**The minimum direct gaps of selected crystals of space group Fm-3m, as calculated**

What follows is a table of minimum direct gaps for 7 crystals of space group Fm-3m, computed with VASP 6.6.1 at the HSEsol level. The calculations start from crystal structures that had previously been relaxed with PBE. The column with the mean atomic mass is taken from the formula of each crystal rather than from the calculations.

| crystal | minimum direct gap (eV) | mean atomic mass (u) |
|---|---|---|
| Cs2GaAgBr6 | 0.95 | 92.3 |
| Cs2InAgBr6 | 1.21 | 96.8 |
| Ag2SeBr6 | 2.14 | 86.0 |
| Cs2AlAgBr6 | 2.27 | 88.0 |
| K2SeBr6 | 2.89 | 70.7 |
| Na2NiF6 | 3.92 | 24.3 |
| K2NiF6 | 4.13 | 27.9 |

The minimum direct gap ranges from 0.95 eV for Cs2GaAgBr6 up to 4.13 eV for K2NiF6. A larger minimum direct gap mostly goes together with a lower mean atomic mass in this set, with some exceptions.

An example that runs the other way is Cs2InAgBr6, whose minimum direct gap of 1.21 eV is larger than the 0.95 eV of Cs2GaAgBr6, while its mean atomic mass, 96.8 u, is higher than the 92.3 u found for Cs2GaAgBr6. The minimum direct gap follows no single direction through the series Cs2AlAgBr6 2.27 eV, Cs2GaAgBr6 0.95 eV, Cs2InAgBr6 1.21 eV, in which only one element changes, going down its group.